**Refractive index and band gap of crystals that contain phosphorus**

Let me start with what is in the table: 7 crystals that contain phosphorus and their refractive index and band gap, each value from an unnamed-code calculation with r2SCAN.

```
crystal     structure  long-wavelength refractive index  band gap (eV)
Ga3AsP2O12         C2                              1.64          4.653
SiBPN4             R3                              1.89          4.790
ZrP2S6         P4_2/m                              2.38          1.904
Al4AsP3          Amm2                              2.74          1.681
Al2InAsP2        Imm2                              2.90          1.689
Al2In2AsP3       Pmm2                              2.95          1.714
Zn2SiGeP4         I-4                              3.17          1.393
```

Broadly, crystals with a larger band gap have a lower refractive index, though not every pair follows this. Not every pair fits. With 1.714 eV, Al2In2AsP3 has a larger band gap than Al4AsP3 (1.681 eV), and still its refractive index of 2.95 is higher than that of Al4AsP3, 2.74.